Crystals that contain tantalum: calculated volume per atom, density of states near the Fermi level and density

Below are calculated values of the volume per atom, density of states near the Fermi level and density for 18 crystals that contain tantalum, obtained with r2SCAN+D3(BJ)-ATM in the unnamed plane-wave code.

| crystal | volume per atom (Å³) | DOS within 0.2 eV of the Fermi level (states/eV per atom) | density (g/cm³) |
|---|---|---|---|
| TaWMo2N4 (Pmm2) | 10.23 | 0.462 | 12.4 |
| Ta2S5 (Cmmm) | 24.30 | 0.492 | 5.1 |
| Ta2Se5 (Cmmm) | 28.02 | 0.556 | 6.4 |
| TaReTeS3 (P3m1) | 19.83 | 0.704 | 8.2 |
| Ti3TaGe2 (I4mm) | 15.96 | 0.688 | 8.1 |
| TaO2 (P6_3/mmc) | 12.45 | 0.850 | 9.5 |
| Ta2CN (P3m1) | 13.40 | 0.522 | 12.0 |
| TaWTeS3 (P3m1) | 20.50 | 0.408 | 7.9 |
| TaWMo2As4 (Pmm2) | 16.30 | 0.483 | 10.9 |
| TaC (zinc blende) | 13.85 | 0.319 | 11.6 |
| Ti2Ta2NbSi5 (R3m) | 16.54 | 0.509 | 6.9 |
| MgTaPt2 (P4/mmm) | 15.70 | 0.361 | 15.7 |
| ZrTaCN (P3m1) | 11.85 | 0.678 | 10.4 |
| TaS2 (P6_3/mmc) | 19.77 | 0.729 | 6.9 |
| HfTaSe4 (P2/m) | 23.67 | 0.345 | 7.9 |
| TaWS4 (Cm) | 18.76 | 0.352 | 7.3 |
| ZrTi2Ta2Si5 (R3m) | 17.06 | 0.518 | 6.7 |
| HfTaNbC3 (I4mm) | 11.50 | 0.300 | 11.8 |

The volume per atom and the density broadly move in opposite directions: a larger volume per atom usually comes with a lower density. A counterexample is HfTaSe4, whose volume per atom (23.67 Å³) is larger than that of ZrTi2Ta2Si5 (17.06 Å³) but whose density (7.9 g/cm³) is higher than the value for ZrTi2Ta2Si5 (6.7 g/cm³). The mean atomic mass of HfTaSe4 is 112.6 u, against 68.9 u for ZrTi2Ta2Si5. Because density is this mass divided by the volume per atom, the heavier atoms make HfTaSe4 the denser crystal even though each atom has more room.